### Outward shift of the neighbours, density of states near the Fermi level and maximum shift of a host atom of point defects in crystals that contain tellurium

This table gives calculated outward shift of the neighbours, density of states near the Fermi level and maximum shift of a host atom for 12 point defects in crystals that contain tellurium. The method is PBE+D3(BJ), and the calculations were done in VASP.

```
crystal     crystal structure                                              defect  mean outward shift of neighbours (Å)  DOS within 0.4 eV of the Fermi level (states/eV per atom)  max. shift of a host atom (Å)
WTeS                     P3m1           W vacancy (site 1 of 4), cell of 35 atoms                                  -0.1                                                        0.2                            0.1
W3MoTe8                    Pm           W vacancy (site 1 of 3), cell of 23 atoms                                   0.0                                                        0.5                            0.4
ZrHfTe2Se2               P2/m                 Zr-on-Hf antisite, cell of 24 atoms                                   0.0                                                        0.3                            0.0
ZrHfTeS3                 P3m1           S vacancy (site 2 of 3), cell of 23 atoms                                   0.0                                                        0.4                            0.0
Hf2Te2SeS                P3m1                         S vacancy, cell of 23 atoms                                   0.1                                                        0.4                            0.1
HfTiTe2Se2               P3m1  Te-on-Se antisite (next to 3 Ti), cell of 24 atoms                                   0.1                                                        0.4                            0.1
W3MoTe4S4                  Pm           S vacancy (site 1 of 4), cell of 23 atoms                                   0.1                                                        0.4                            0.2
HfSnTe3S                   Pm          Te vacancy (site 3 of 3), cell of 23 atoms                                   0.2                                                        0.3                            0.3
Pt4Te4Se3S               P3m1   Se-on-Pt antisite (site 1 of 4), cell of 36 atoms                                   0.2                                                        0.4                            0.2
TiMoTeS3                 P3m1           S vacancy (site 1 of 3), cell of 23 atoms                                   0.3                                                        0.3                            0.8
HfTeS                   P-6m2                        Te vacancy, cell of 23 atoms                                   0.3                                                        0.6                            0.5
CdGe2SnTe2                R3m  Sn-on-Te antisite (next to 3 Cd), cell of 24 atoms                                   0.4                                                        0.3                            2.0
```

As a rule here, the outward shift of the neighbours is larger in crystals whose maximum shift of a host atom is larger. Not every crystal fits. The W vacancy in W3MoTe8 has the larger maximum shift of a host atom (0.4 Å, against 0.1 Å for the S vacancy in Hf2Te2SeS) but the smaller outward shift of the neighbours (0.0 Å, against 0.1 Å).